Calculated values of the ionisation energy and band gap for 16 films with (001) faces are collected in the table. The calculations used PBE0@PBE in GPAW. Before these calculations, the structures had been relaxed with another method, r2SCAN.

```
crystal	crystal structure	film	ionisation energy (eV)	band gap (eV)
Li4HN(001)	I4_1/a	12.3 Å	3.6	2.581
KHgS(001)	C2/m	7.1 Å	3.9	2.451
BaSe(001)	rock salt	10.0 Å	5.2	3.570
KSbS2(001)	C2/c	5.8 Å	5.7	2.895
Ge(001)	diamond	5.7 Å, H-capped	5.8	3.455
HfO2(001)	rutile	8.0 Å	6.8	5.520
TaNO(001)	C2/m	6.4 Å	7.2	3.994
AlGaInN3(001)	P2_1	9.8 Å	7.3	3.479
AgCl(001)	rock salt	5.4 Å	7.3	3.619
NaCl(001)	rock salt	5.6 Å	8.3	7.155
BaBr2(001)	Pnma	4.9 Å	8.6	6.964
YNbO4(001)	P2/c	10.5 Å	8.8	6.280
CsClO4(001)	F-43m	8.1 Å	8.8	8.091
AgReO4(001)	I4_1/a	11.6 Å	8.9	4.491
BaCl2(001)	Pnma	4.7 Å	9.2	7.817
SiGeO4(001)	P-42_1m	5.6 Å	9.8	5.696
```

Looking at the band gap column, the largest value belongs to CsClO4(001) (8.091 eV) and the smallest to KHgS(001) (2.451 eV). On the whole, the ionisation energy is higher where the band gap is larger. Against this tendency, NaCl(001) has a larger band gap than AgReO4(001) (7.155 eV against 4.491 eV) and still a lower ionisation energy (8.3 eV against 8.9 eV). Splitting the table, the 4 crystals that contain chlorine give a mean band gap of 6.670 eV and the remaining ones 4.281 eV.